We calculate the band gap and transverse speed of sound of 13 crystals that contain phosphorus with WC in SIESTA and collect the values in the table below. The mean atomic mass does not come from the calculations. It follows from the formula.

```
crystal	band gap (eV)	transverse speed of sound (km/s)	mean atomic mass (u)
LiPSe2 (P4/mmm)	0.00	3.000	49.0
CaCdPF (P4/nmm)	1.33	2.533	50.6
InP (wurtzite)	0.59	2.595	72.9
AlP (zinc blende)	1.44	4.430	29.0
Ga4As3P (P-43m)	0.63	2.989	66.8
NbP (I4_1md)	0.00	4.151	61.9
TaNbP2O10 (P4mm)	3.08	3.764	35.4
Ga4Sb3P (P-43m)	0.00	2.519	84.4
AlInP2 (P-4m2)	1.52	3.213	50.9
Al3InP4 (P-43m)	1.63	3.691	40.0
In3SbP2 (I-4m2)	0.00	2.254	88.0
In6SbAs2P3 (P31m)	0.00	2.257	87.8
LiBeP (P4/nmm)	1.15	4.861	15.6
```

The mean atomic mass and the transverse speed of sound largely move in opposite directions. NbP breaks the pattern relative to LiPSe2. Its mean atomic mass is higher (61.9 u against 49.0 u), and still its transverse speed of sound is higher (4.151 km/s against 3.000 km/s).